Computed values of Poisson's ratio, Young's modulus, transverse speed of sound and longitudinal speed of sound for crystals of space group Cmmm that contain nitrogen

The following values of Poisson's ratio, Young's modulus, transverse speed of sound and longitudinal speed of sound were obtained from PBEsol calculations in VASP 6.6.1 for 9 crystals of space group Cmmm that contain nitrogen.

| crystal | Poisson's ratio | Young's modulus (GPa) | transverse speed of sound (km/s) | longitudinal speed of sound (km/s) |
|---|---|---|---|---|
| Y3TiN4 | 0.2066 | 341 | 4.9 | 7.99 |
| Sc4AlInN6 | 0.2163 | 362 | 5.4 | 8.97 |
| Sc3GaN4 | 0.2348 | 336 | 5.2 | 8.86 |
| HfTi2CrN4 | 0.2349 | 460 | 4.7 | 8.05 |
| Y3InN4 | 0.2427 | 261 | 4.0 | 6.88 |
| Y3AlN4 | 0.2492 | 259 | 4.3 | 7.46 |
| Hf3MoN4 | 0.2533 | 436 | 3.7 | 6.38 |
| Y3GaN4 | 0.2656 | 230 | 3.9 | 6.82 |
| YAlIn2N4 | 0.2693 | 261 | 3.8 | 6.82 |

The longitudinal speed of sound is highest for Sc4AlInN6, at 8.97 km/s, and lowest for Hf3MoN4, at 6.38 km/s. As a general tendency, the transverse speed of sound is higher where the longitudinal speed of sound is higher.

One exception concerns HfTi2CrN4 and Y3TiN4. The longitudinal speed of sound is higher for HfTi2CrN4 (8.05 km/s) than for Y3TiN4 (7.99 km/s), while the transverse speed of sound of HfTi2CrN4, at 4.7 km/s, is lower than that of Y3TiN4, at 4.9 km/s. For Y3AlN4 7.46 km/s, Y3GaN4 6.82 km/s, Y3InN4 6.88 km/s, where one element is replaced by the next one down its group, the longitudinal speed of sound does not follow a single direction. Separating the 5 crystals that contain yttrium from the rest gives a mean longitudinal speed of sound of 7.19 km/s for the former and 8.06 km/s for the latter.